## Crystals that contain molybdenum and their mean nearest-neighbour distance, band gap and density

So far, 9 crystals that contain molybdenum have been calculated with LDA in SIESTA 5.4.2, and their mean nearest-neighbour distance, band gap and density are listed in the table.

```
crystal          mean nearest-neighbour distance (Å)  band gap (eV)  density (g/cm³)
Al5Mo (R-3c)                                  2.6925          0.000             4.30
MoTeSe (P6_3mc)                               2.5986          0.544             7.65
WMoSe4 (Pmn2_1)                               2.5410          0.000             8.22
VMoTeSe3 (P3m1)                               2.5357          0.000             6.97
W3MoS8 (Pmm2)                                 2.3923          0.691             7.38
WMoC2 (P-3m1)                                 2.1844          0.000            12.37
SrMoO4 (I4_1/a)                               1.9033          3.502             4.94
MoO3 (P2_1/m)                                 1.7699          1.265             5.05
MoN2 (P6_3/mmc)                               1.6150          1.182             7.44
```

With some exceptions, the crystals whose band gap is larger show a smaller mean nearest-neighbour distance. Against this trend, MoTeSe has a larger band gap than WMoC2 (0.544 eV and 0.000 eV), but its mean nearest-neighbour distance of 2.5986 Å is larger than the 2.1844 Å of WMoC2.